## Data on films that contain antimony: density of states near the Fermi level and work function

Calculations with PBE in SIESTA gave the density of states near the Fermi level and work function listed here for 7 films that contain antimony. Geometries were taken from a prior relaxation with PBEsol.

```
crystal        crystal structure    film  DOS within 0.2 eV of the Fermi level (states/eV per atom)  work function (eV)
CoAuSb4(110)                P2/m  12.7 Å                                                      0.376                 4.5
InPd2Sb(100)              Pmn2_1   7.9 Å                                                      0.380                 4.3
AuSn2Sb2(010)               Aea2  13.1 Å                                                      0.416                 4.1
CrSb2(001)                  Pnnm   7.9 Å                                                      0.571                 4.1
FeSb(10-10)            NiAs type  10.3 Å                                                      1.207                 4.4
La2Sb(100)                I4/mmm   9.1 Å                                                      1.259                 2.0
LaScSb(100)               I4/mmm   6.7 Å                                                      1.423                 2.5
```

Crystals with a higher density of states near the Fermi level mostly have a smaller work function. FeSb(10-10) and AuSn2Sb2(010) go against this tendency. The density of states near the Fermi level of FeSb(10-10) is higher (1.207 states/eV per atom against 0.416 states/eV per atom), yet its work function is larger: 4.4 eV against 4.1 eV. The highest density of states near the Fermi level in the table belongs to LaScSb(100), at 1.423 states/eV per atom, and the lowest to CoAuSb4(110), at 0.376 states/eV per atom.